### Data memo: maximum gap near the Fermi level and maximum atomic spin moment of point defects in crystals that contain indium

This table collects maximum gap near the Fermi level and maximum atomic spin moment for 9 point defects in crystals that contain indium, all obtained from PBEsol calculations in VASP.

| crystal | crystal structure | defect | max. gap near the Fermi level (eV) | max. spin moment of an atom (μB) |
|---|---|---|---|---|
| Sc4InN5 | R-3m | Sc vacancy (site 1 of 2), cell of 29 atoms | 1.11 | 0.08 |
| Sc3InO6 | Cm | 11.1% Zn | 3.41 | 0.17 |
| AlIn4P5 | Cm | In vacancy (site 1 of 4), cell of 29 atoms | 0.91 | 0.19 |
| ScAl4InN6 | Cm | Cd-doped, cell of 36 atoms | 2.24 | 0.25 |
| GaInN2 | P-4m2 | N interstitial, cell of 33 atoms | 0.40 | 0.28 |
| ScGa2InO6 | R3 | Ga vacancy (site 1 of 2), cell of 39 atoms | 2.76 | 0.34 |
| Mg2Ga3InO8 | R-3m | Mg vacancy, cell of 27 atoms | 2.59 | 0.39 |
| AlGa2InO6 | Cm | Ga vacancy (site 1 of 2), cell of 29 atoms | 1.86 | 0.48 |
| GaIn3P4 | Amm2 | Ti-doped, cell of 32 atoms | 0.83 | 0.63 |

In this table, the maximum gap near the Fermi level and the maximum atomic spin moment show no clear relation. The 5 crystals that contain gallium have a mean maximum atomic spin moment of 0.42 μB. The others average 0.17 μB. The extremes of maximum atomic spin moment are 0.63 μB for Ti-doped GaIn3P4 and 0.08 μB for the Sc vacancy in Sc4InN5.